For 10 crystals of space group P3m1 that contain selenium, the table gives the lattice parameter a and density as LDA calculations in SIESTA 5.4.2 yield them. Unlike the other columns, the mean atomic mass needs no calculation, since the formula fixes it.

```
crystal        a (Å)  mean atomic mass (u)  density (g/cm³)
W4Te3Se5      3.3534                 126.1              9.9
NbW3Te3Se5    3.3837                 118.5              9.1
WMoTe2SeS     3.3428                 107.7              8.6
WSnTe3Se      3.5734                 127.4              8.1
Mo3SnTe7Se    3.4802                 114.9              7.8
PtSn2Te3SeS2  3.9310                 106.5              7.4
Zn3Pb3Te5Se   4.2828                 127.9              6.3
ZrSn3Te3Se5   3.8822                 102.1              6.3
Cd3Te2Se      4.4226                 111.9              6.1
Al2Ga5InSe8   3.7569                  71.8              5.0
```

A higher density usually goes with a smaller lattice parameter a, although the trend is not strict. Compare Zn3Pb3Te5Se with Al2Ga5InSe8: the density of Zn3Pb3Te5Se, 6.3 g/cm³, exceeds that of Al2Ga5InSe8, 5.0 g/cm³, yet the lattice parameter a of Zn3Pb3Te5Se, 4.2828 Å, is larger than the 3.7569 Å of Al2Ga5InSe8. Of the crystals in the table, 4 contain tungsten. Their mean lattice parameter a is 3.4133 Å, against 3.9593 Å for the remainder. Of all entries, Cd3Te2Se shows the largest lattice parameter a (4.4226 Å), while WMoTe2SeS shows the smallest (3.3428 Å).